A comparison of change in volume per atom and distance to the site's neighbours among point defects in crystals that contain nickel

The change in volume per atom and distance to the site's neighbours shown below for 9 point defects in crystals that contain nickel were calculated with CHGNet 0.3.0, with every run done in the chgnet package.

| crystal | crystal structure | defect | change in volume (%) | mean distance to neighbours (Å) |
|---|---|---|---|---|
| ZrNiF6 | Fm-3m | Al-doped, cell of 32 atoms | -7.562 | 1.851 |
| Ni3Sn2S2 | R-3m | 25% As | -2.972 | 2.764 |
| Li2InNi | F-43m | 12.5% Co | -0.263 | 2.675 |
| MnFe3Ni12 | P4/mmm | 8.33% Co | -0.225 | 2.500 |
| Ta2NiO6 | P4_2/mnm | 12.5% Cr | -0.131 | 2.047 |
| Fe2NiPd | P4/mmm | 25% Co | 0.196 | 2.606 |
| Mn2FeCo3Ni6 | Pmm2 | 16.7% Li | 0.738 | 2.518 |
| Fe3Co4Ni5 | Amm2 | Ru-doped, cell of 24 atoms | 1.254 | 2.528 |
| Co3NiSi8 | Pm-3m | 12.5% As | 2.347 | 2.402 |

Across the table, the change in volume per atom does not follow the distance to the site's neighbours in any obvious way.